The values of electron mean free path at 300 K, Drude plasma energy and lattice parameter a shown here for 11 crystals with the fcc structure were obtained from calculations with r2SCAN, run in the unnamed code.

```
crystal  electron mean free path at 300 K (nm)  Drude plasma energy (eV)  a (Å)
Au                                        30.6                      9.14  4.124
Ir                                         8.5                     10.78  3.845
Li                                        11.9                      6.91  4.381
Ti                                         1.7                      5.64  4.111
Re                                         4.1                      9.59  3.894
Pt                                         5.1                      8.84  3.940
Cu                                        40.0                      9.26  3.576
Hf                                         2.6                      6.10  4.475
Pd                                         7.8                      7.28  3.907
Ag                                        49.4                      9.34  4.105
Na                                        50.8                      6.11  5.323
```

- Crystals with a higher Drude plasma energy tend to have a smaller lattice parameter a, though not in every case.
- The tendency does not hold for Au and Pd. Although the Drude plasma energy of Au is higher (9.14 eV compared with 7.28 eV), its lattice parameter a of 4.124 Å is larger than the 3.907 Å of Pd.
- The lattice parameter a ranges from 3.576 Å for Cu to 5.323 Å for Na.